For 8 crystals of space group P-62m that contain germanium, the density, density of states near the Fermi level and lattice parameter a given below were computed with VASP 6.6.1 at the PBE level.

| crystal | density (g/cm³) | DOS within 0.2 eV of the Fermi level (states/eV per atom) | a (Å) |
|---|---|---|---|
| Cs3NbAl2Ge3 | 3.98 | 0.892 | 7.600 |
| TiWGe | 10.58 | 0.876 | 7.074 |
| TiReGe | 11.13 | 0.237 | 6.949 |
| Zr3Ag4Ge2 | 8.32 | 0.456 | 6.942 |
| PdPtGe | 13.18 | 0.243 | 6.680 |
| Ti3Pd3Si2Ge | 7.11 | 0.544 | 6.496 |
| ScFeGe | 5.98 | 1.019 | 6.482 |
| CoMoGe | 9.24 | 0.921 | 6.090 |

The density ranges from 3.98 g/cm³ for Cs3NbAl2Ge3 to 13.18 g/cm³ for PdPtGe. A higher density is, for the most part, accompanied by a lower density of states near the Fermi level. One departure from the trend concerns TiWGe and Zr3Ag4Ge2: the density of TiWGe is higher (10.58 g/cm³ versus 8.32 g/cm³), yet its density of states near the Fermi level (0.876 states/eV per atom) is higher than that of Zr3Ag4Ge2 (0.456 states/eV per atom).